## Table of crystals of two elements with their density of states near the Fermi level and Fermi velocity

Here we compare 12 crystals of two elements by their density of states near the Fermi level and Fermi velocity. All values come from calculations with PW91 in PySCF. A relaxation with PBEsol precedes these calculations and supplies the structures.

| crystal | DOS within 0.2 eV of the Fermi level (states/eV per atom) | mean Fermi velocity (×10⁵ m/s) |
|---|---|---|
| TiTa (CsCl type) | 1.96 | 3.821 |
| CuPd3 (Cmmm) | 1.08 | 3.394 |
| NbP (zinc blende) | 1.01 | 3.122 |
| Mg3Sc (Cu3Au type) | 0.91 | 4.424 |
| MnTe (NiAs type) | 0.84 | 3.914 |
| LuMg3 (Cu3Au type) | 0.78 | 5.412 |
| MnSe (NiAs type) | 0.60 | 4.326 |
| PtTe (R-3m) | 0.47 | 8.029 |
| GeSn (I-4m2) | 0.42 | 12.560 |
| In2Au (antifluorite) | 0.34 | 11.762 |
| LiCu (CsCl type) | 0.30 | 8.103 |
| WGe2 (I4/mmm) | 0.28 | 4.711 |

The lowest Fermi velocity belongs to NbP (3.122 ×10⁵ m/s), the highest Fermi velocity to GeSn (12.560 ×10⁵ m/s). When we move to crystals whose Fermi velocity is higher, the density of states near the Fermi level mostly becomes lower. Compare GeSn with WGe2: the Fermi velocity is 12.560 ×10⁵ m/s for GeSn and 4.711 ×10⁵ m/s for WGe2, while the density of states near the Fermi level is 0.42 states/eV per atom and 0.28 states/eV per atom. So the crystal with the higher Fermi velocity here has the higher density of states near the Fermi level.